For 13 crystals that contain strontium, mean nearest-neighbour distance and density of states near the Fermi level were computed using LDA in GPAW 26.7.0, and the results are collected below.

| crystal | structure | mean nearest-neighbour distance (Å) | DOS within 0.2 eV of the Fermi level (states/eV per atom) |
|---|---|---|---|
| SrAl4 | I4/mmm | 2.755 | 0.254 |
| SrCuP | P6_3/mmc | 2.591 | 0.123 |
| SrZn5 | P6/mmm | 2.652 | 0.384 |
| SrPtGe3 | I4mm | 2.625 | 0.317 |
| BaSrCuO3 | Imm2 | 2.127 | 0.114 |
| SrGa2Cd2 | I4/mmm | 2.735 | 0.337 |
| SrLaGe4 | P6/mmm | 2.781 | 0.488 |
| SrPd2Si2 | I4/mmm | 2.603 | 0.557 |
| Sr2TiMnS6 | Fm-3m | 2.455 | 0.332 |
| SrCdCuO3 | Imm2 | 2.039 | 0.122 |
| SrGa2 | P6/mmm | 2.768 | 0.461 |
| SrTaSeO2 | P4/mmm | 2.288 | 0.305 |
| SrAl2 | P6/mmm | 2.884 | 0.536 |

Sorting by mean nearest-neighbour distance puts the crystals roughly, but not strictly, in order of rising density of states near the Fermi level. Compare SrAl4 with SrPd2Si2. The mean nearest-neighbour distance of SrAl4 is 2.755 Å, that of SrPd2Si2 2.603 Å, and yet the density of states near the Fermi level of SrAl4 (0.254 states/eV per atom) is lower than that of SrPd2Si2 (0.557 states/eV per atom).